## Elastic constant C12, shear modulus, elastic constant C44 and lattice parameter a for a set of crystals of space group Fm-3m that contain chlorine

This entry collects 6 crystals of space group Fm-3m that contain chlorine. For each one, the elastic constant C12, shear modulus, elastic constant C44 and lattice parameter a were calculated with PET-OMAD-S, and the runs were done in UPET.

```
crystal     C12 (GPa)  shear modulus (GPa)  C44 (GPa)   a (Å)
Li6MgCl8         18.5                18.52      20.20  10.176
Cs2InAgCl6       22.7                12.15      11.24  10.380
Cs2AgSbCl6       20.9                10.25       8.73  10.574
K2InAgCl6        21.2                 9.56       6.73  10.266
Cs2AlInCl6       11.9                 9.53       5.60  10.597
MgAg6Cl8         36.2                 8.80       6.34  10.860
```

The lattice parameter a spans a range from 10.176 Å for Li6MgCl8 up to 10.860 Å for MgAg6Cl8, which mark the smallest and largest values in the set. As a rough rule in this set, the higher the shear modulus, the smaller the lattice parameter a, with some pairs breaking the pattern. There are exceptions, Cs2InAgCl6 among them. Its shear modulus (12.15 GPa) is higher than that of K2InAgCl6 (9.56 GPa), while its lattice parameter a (10.380 Å) is larger than that of K2InAgCl6 (10.266 Å).

A word of caution: whether all of these crystals can be made is not something these calculations show. Some of them have never left the paper.